Point defects in crystals that contain silicon: maximum atomic spin moment and maximum gap near the Fermi level

We calculated the maximum atomic spin moment and maximum gap near the Fermi level of 10 point defects in crystals that contain silicon. The method was r2SCAN+D3(BJ), and the program was the unnamed code. All calculations start from structures that r2SCAN had already relaxed.

```
crystal    crystal structure                                      defect  max. spin moment of an atom (μB)  max. gap near the Fermi level (eV)
TiSiC2                    Cm                   P-doped, cell of 40 atoms                               0.1                                0.57
Ge2SiN4                   Cc   N vacancy (site 2 of 4), cell of 27 atoms                               0.1                                0.80
ZnSiO3                  Imm2                   N-doped, cell of 50 atoms                               0.6                                1.60
ZrHfSi2O8              I-4m2  Si vacancy (site 2 of 2), cell of 35 atoms                               0.8                                3.59
SiGeO4                    C2            F interstitial, cell of 37 atoms                               0.5                                3.86
K6Si2O7               P2_1/c   K vacancy (site 1 of 3), cell of 29 atoms                               0.1                                4.25
La2Si2O7              P2_1/m                  Cl-doped, cell of 44 atoms                               0.1                                4.61
YScSiO5                   C2                   F-doped, cell of 32 atoms                               0.3                                4.72
BeSiN2                Pna2_1                  In-doped, cell of 32 atoms                               0.2                                5.29
YScSi2O7                  C2           Li interstitial, cell of 34 atoms                               0.4                                5.41
```

The 7 crystals that contain oxygen have a mean maximum atomic spin moment of 0.4 μB. For the others, the mean is 0.1 μB. Within this set, the maximum gap near the Fermi level does not follow the maximum atomic spin moment in any evident way.